# Table of minimum optical phonon frequency, formation energy, volume per atom and Young's modulus for crystals of space group P4/mmm that contain iodine

Using UPET, the minimum optical phonon frequency, formation energy, volume per atom and Young's modulus of the 12 crystals of space group P4/mmm that contain iodine collected in this table were computed with PET-MAD-S 1.6.

| crystal | min. optical phonon at Γ (cm⁻¹) | formation energy (eV/atom) | volume per atom (Å³) | Young's modulus (GPa) |
|---|---|---|---|---|
| Rb5ICl4 | -41.5 | -2.0433 | 37.94 | 17.52 |
| K5ICl4 | -48.7 | -2.0340 | 33.37 | 20.67 |
| Cs2IBr | 39.6 | -2.0158 | 44.57 | 21.00 |
| CsGeI2F | -319.1 | -1.4853 | 33.21 | 36.88 |
| CsTlIBr | -41.8 | -1.4431 | 47.80 | 14.12 |
| SrCaPI | -73.2 | -1.4321 | 31.23 | 68.97 |
| Cs2LiGaI6 | -100.2 | -1.2895 | 39.93 | 21.29 |
| CsGeI2Br | -119.6 | -1.1564 | 39.18 | 29.81 |
| NaSnIBr2 | -90.6 | -1.0216 | 41.00 | 17.69 |
| Tl2IBr | 16.1 | -0.9769 | 35.41 | 31.25 |
| Cd2SbI | 14.7 | -0.2237 | 29.06 | 37.22 |
| Sn2SbI | -93.6 | 0.0056 | 33.02 | 27.37 |

With 68.97 GPa, SrCaPI shows the highest Young's modulus in the table, while the lowest Young's modulus, 14.12 GPa, belongs to CsTlIBr. In most cases, a larger volume per atom goes together with a lower Young's modulus. Compared with Rb5ICl4, Cs2IBr has a larger volume per atom (44.57 Å³ vs. 37.94 Å³) and still a higher Young's modulus (21.00 GPa vs. 17.52 GPa), contrary to the trend. A further counterexample is given by CsGeI2Br relative to K5ICl4. Here the larger volume per atom belongs to CsGeI2Br (39.18 Å³ vs. 33.37 Å³), and yet CsGeI2Br has a higher Young's modulus, 29.81 GPa as opposed to 20.67 GPa. By convention, the phonon frequencies below report imaginary modes as negative numbers, and these mark the structure as unstable in this form.